The formation energy and density in this table rest on calculations with PBEsol in the unnamed code and cover 10 crystals that contain hafnium. The calculations do not produce the mean atomic mass. The formula alone determines it.

| crystal | formation energy (eV/atom) | density (g/cm³) | mean atomic mass (u) |
|---|---|---|---|
| Ca2HfVO6 (P4/mmm) | -2.97 | 5.53 | 40.56 |
| Mg2ZrHfO6 (P4/mmm) | -2.59 | 5.14 | 41.43 |
| Hf2TiVSi4 (Pmm2) | -0.47 | 7.67 | 71.02 |
| HfNbN2 (Pmm2) | -1.39 | 11.14 | 74.85 |
| HfTaSi4 (P2_1/m) | -0.50 | 8.58 | 78.63 |
| ZrHfFe4 (P-6m2) | -0.33 | 9.99 | 82.18 |
| Hf2TaNbC4 (Pmmm) | 0.09 | 11.46 | 84.86 |
| ZrHf2Se6 (Immm) | -0.99 | 7.58 | 102.45 |
| HfWSnC (R3m) | -0.32 | 12.96 | 123.26 |
| HfMo (CsCl type) | 0.03 | 12.90 | 137.22 |

Of all entries, Hf2TaNbC4 has the highest formation energy (0.09 eV/atom) and Ca2HfVO6 the lowest formation energy (-2.97 eV/atom). The table shows a tendency for the formation energy to be higher when the density is higher. HfNbN2 runs against this trend. Its density is higher than that of Hf2TiVSi4 (11.14 g/cm³ against 7.67 g/cm³), yet its formation energy is lower (-1.39 eV/atom against -0.47 eV/atom).